## Surface energy and work function of films that contain tin

The table below lists the surface energy and work function of 6 films that contain tin, calculated with PBEsol in VASP 6.6.1.

<table>
<tr><th>crystal</th><th>crystal structure</th><th>film</th><th>surface energy (J/m²)</th><th>work function (eV)</th></tr>
<tr><td>SnPb5Se6(010)</td><td>C2/m</td><td>19.3 Å</td><td>0.4</td><td>4.160</td></tr>
<tr><td>MgCuSn(110)</td><td>half-Heusler</td><td>4.4 Å</td><td>1.0</td><td>4.182</td></tr>
<tr><td>AuSn4(110)</td><td>Ccce</td><td>11.5 Å</td><td>0.6</td><td>4.187</td></tr>
<tr><td>GeSn(100)</td><td>C2/m</td><td>10.7 Å</td><td>0.6</td><td>4.316</td></tr>
<tr><td>Ni3Sn(100)</td><td>Pmmn</td><td>8.4 Å</td><td>1.7</td><td>4.845</td></tr>
<tr><td>Sn3PbO8(010)</td><td>Cmmm</td><td>3.4 Å</td><td>1.3</td><td>6.345</td></tr>
</table>

In general, the larger the work function, the higher the surface energy, although the trend is not strict. Compare GeSn(100) and MgCuSn(110): the work function is 4.316 eV for GeSn(100) and 4.182 eV for MgCuSn(110), so GeSn(100) has the larger work function. Its surface energy, however, is lower: 0.6 J/m² against 1.0 J/m².